Results for point defects in crystals that contain manganese: distance to the site's neighbours and change in volume per atom

For 14 point defects in crystals that contain manganese, the distance to the site's neighbours and change in volume per atom were calculated with LDA in VASP. The values are collected in the following table.

```json
[
  {"crystal": "BaMnGe", "crystal structure": "P4/nmm", "defect": "25% Ca", "mean distance to neighbours (Å)": 2.99, "change in volume (%)": -8.02},
  {"crystal": "MnGaPt", "crystal structure": "P6_3/mmc", "defect": "25% Ti", "mean distance to neighbours (Å)": 2.79, "change in volume (%)": 1.37},
  {"crystal": "MnBi", "crystal structure": "NiAs type", "defect": "12.5% Sb", "mean distance to neighbours (Å)": 2.66, "change in volume (%)": -1.86},
  {"crystal": "TaMnAlRu", "crystal structure": "F-43m", "defect": "12.5% Cu", "mean distance to neighbours (Å)": 2.64, "change in volume (%)": 0.17},
  {"crystal": "MnCr2S4", "crystal structure": "I4_1/amd", "defect": "Bi-doped, cell of 28 atoms", "mean distance to neighbours (Å)": 2.58, "change in volume (%)": 5.67},
  {"crystal": "HfMnCoNi", "crystal structure": "F-43m", "defect": "12.5% Fe", "mean distance to neighbours (Å)": 2.55, "change in volume (%)": -0.08},
  {"crystal": "MnCo2", "crystal structure": "CdI2 type", "defect": "Cr-doped, cell of 27 atoms", "mean distance to neighbours (Å)": 2.40, "change in volume (%)": 0.31},
  {"crystal": "MnCr2O4", "crystal structure": "I4_1md", "defect": "Sn-doped, cell of 28 atoms", "mean distance to neighbours (Å)": 2.08, "change in volume (%)": 3.21},
  {"crystal": "HfTiMn2O6", "crystal structure": "R3", "defect": "Nb-doped, cell of 40 atoms", "mean distance to neighbours (Å)": 2.03, "change in volume (%)": -0.79},
  {"crystal": "VMnO4", "crystal structure": "Cmmm", "defect": "Sn-doped, cell of 24 atoms", "mean distance to neighbours (Å)": 2.03, "change in volume (%)": 3.87},
  {"crystal": "Sr2TiMnO6", "crystal structure": "Fm-3m", "defect": "F-doped, cell of 40 atoms", "mean distance to neighbours (Å)": 2.00, "change in volume (%)": 0.37},
  {"crystal": "Mn2CrGaN", "crystal structure": "Pmm2", "defect": "25% Ti", "mean distance to neighbours (Å)": 1.99, "change in volume (%)": 1.83},
  {"crystal": "KLiMnO2", "crystal structure": "C2/m", "defect": "Fe-doped, cell of 30 atoms", "mean distance to neighbours (Å)": 1.99, "change in volume (%)": -1.00},
  {"crystal": "Sr2MnO4", "crystal structure": "I4/mmm", "defect": "Fe-doped, cell of 28 atoms", "mean distance to neighbours (Å)": 1.88, "change in volume (%)": -0.15}
]
```

No clear trend connects the distance to the site's neighbours with the change in volume per atom among these crystals. Bi-doped MnCr2S4 and HfMnCoNi with 12.5% Fe differ little in distance to the site's neighbours (2.58 Å and 2.55 Å) but markedly in change in volume per atom (5.67 % and -0.08 %).